The table below lists the band gap and elastic constant C12 of 13 crystals of two elements, calculated with PBE+D3(BJ) in GPAW. The mean atomic mass column is derived from the formula of each crystal, not calculated.

```
crystal	band gap (eV)	C12 (GPa)	mean atomic mass (u)
CdSe (P3_221)	0.46	7	96
AsI3 (R-3)	1.98	9	114
ZrTe2 (CdI2 type)	0.00	14	115
HfTe2 (P6_3mc)	0.00	15	145
TaSe2 (CdI2 type)	0.00	25	113
TiS2 (CdI2 type)	0.00	29	37
BaCl2 (P-62m)	4.56	31	69
CuI2 (P4/mmm)	0.00	35	106
AlSb (zinc blende)	1.24	41	74
InSe (rock salt)	0.00	43	97
NaGe3 (Cu3Au type)	0.00	45	60
AlP (zinc blende)	1.57	68	29
BN (wurtzite)	5.19	135	12
```

The elastic constant C12 ranges from 7 GPa for CdSe to 135 GPa for BN. As a rule, though not without exception, a crystal with a higher mean atomic mass has a lower elastic constant C12. Compare InSe and TiS2: the mean atomic mass is 97 u for InSe and 37 u for TiS2, so InSe has the higher mean atomic mass. Its elastic constant C12, however, is higher: 43 GPa against 29 GPa.